This entry collects the density of states near the Fermi level and maximum atomic spin moment of 7 crystals with the cubic perovskite structure. The values are results of r2SCAN calculations performed with VASP. Unlike the other columns, the mean atomic mass requires no calculation, being fixed by the formula.

| crystal | DOS within 0.2 eV of the Fermi level (states/eV per atom) | mean atomic mass (u) | max. spin moment of an atom (μB) |
|---|---|---|---|
| CaFeO3 | 0.18 | 28.8 | 3.16 |
| SrFeO3 | 0.16 | 38.3 | 3.36 |
| YFeO3 | 0.34 | 38.5 | 3.33 |
| InFeO3 | 0.44 | 43.7 | 3.20 |
| BaVO3 | 0.30 | 47.3 | 1.06 |
| BaFeO3 | 0.13 | 48.2 | 3.45 |
| LaMnO3 | 0.10 | 48.4 | 3.73 |

As a rule, the density of states near the Fermi level and the maximum atomic spin moment move in opposite directions in this table, although individual crystals may depart from this. Compare YFeO3 and CaFeO3: the density of states near the Fermi level is higher for YFeO3 (0.34 states/eV per atom against 0.18 states/eV per atom), whereas the maximum atomic spin moment of YFeO3 is larger (3.33 μB against 3.16 μB). This does not follow the tendency. The maximum atomic spin moment increases at every step of the series CaFeO3 3.16 μB, SrFeO3 3.36 μB, BaFeO3 3.45 μB, in which a single element is replaced by the next one down its group.